## Band gap, ionisation energy and electron affinity for films that contain tin

The band gap, ionisation energy and electron affinity below were calculated for 7 films that contain tin with PBEsol, using SIESTA.

```json
[
  {"crystal": "SnO2(100)", "crystal structure": "rutile", "film": "11.9 Å", "band gap (eV)": 1.33, "ionisation energy (eV)": 7.84, "electron affinity (eV)": 6.504},
  {"crystal": "SiGeSn(100)", "crystal structure": "C2/m", "film": "12.4 Å, H-capped", "band gap (eV)": 0.46, "ionisation energy (eV)": 4.38, "electron affinity (eV)": 3.918},
  {"crystal": "Ge3Sn2Te3S2(010)", "crystal structure": "Cm", "film": "4.1 Å", "band gap (eV)": 1.04, "ionisation energy (eV)": 4.77, "electron affinity (eV)": 3.739},
  {"crystal": "Sn3PbO8(010)", "crystal structure": "Cmmm", "film": "6.8 Å", "band gap (eV)": 0.61, "ionisation energy (eV)": 7.61, "electron affinity (eV)": 6.999},
  {"crystal": "SiSn(100)", "crystal structure": "Pmm2", "film": "10.5 Å, H-capped", "band gap (eV)": 0.98, "ionisation energy (eV)": 4.41, "electron affinity (eV)": 3.425},
  {"crystal": "Si2GeSn(11-20)", "crystal structure": "R3m", "film": "6.1 Å, H-capped", "band gap (eV)": 1.50, "ionisation energy (eV)": 4.68, "electron affinity (eV)": 3.184},
  {"crystal": "SnC(110)", "crystal structure": "zinc blende", "film": "9.0 Å, H-capped", "band gap (eV)": 1.75, "ionisation energy (eV)": 4.47, "electron affinity (eV)": 2.715}
]
```

Of all entries, SnC(110) has the largest band gap (1.75 eV) and SiGeSn(100) the smallest (0.46 eV). By and large, the crystals with the larger band gap are those with the smaller electron affinity. Against this tendency, the band gap of SnO2(100) exceeds that of SiSn(100) (1.33 eV against 0.98 eV), while its electron affinity is larger: 6.504 eV against 3.425 eV.